With PBEsol+D3(BJ) in GPAW 26.7.0, the minimum direct gaps were calculated for 6 crystals of space group R-3c that contain oxygen. The results are listed in the table. The crystal structures were relaxed beforehand with r2SCAN. This is a different method. The mean atomic mass was not calculated here. It is given by the chemical formula alone.

```
crystal  mean atomic mass (u)  minimum direct gap (eV)
ZnGeO3                   37.2                    1.405
TeO3                     43.9                    1.516
ZnSiO3                   28.3                    2.823
Ga2O3                    37.5                    3.041
ZnCO3                    25.1                    4.577
Al2O3                    20.4                    6.150
```

At the top of the range in minimum direct gap stands Al2O3, with 6.150 eV. At the bottom stands ZnGeO3, with 1.405 eV. A tendency is seen between minimum direct gap and mean atomic mass. Where the minimum direct gap is larger, the mean atomic mass is mostly lower. TeO3 is an exception. Its minimum direct gap is larger than that of ZnGeO3 (1.516 eV against 1.405 eV). Yet its mean atomic mass, 43.9 u, is higher than that of ZnGeO3, 37.2 u. For ZnCO3 4.577 eV, ZnSiO3 2.823 eV, ZnGeO3 1.405 eV, a single element moves down its group. Each step lowers the minimum direct gap.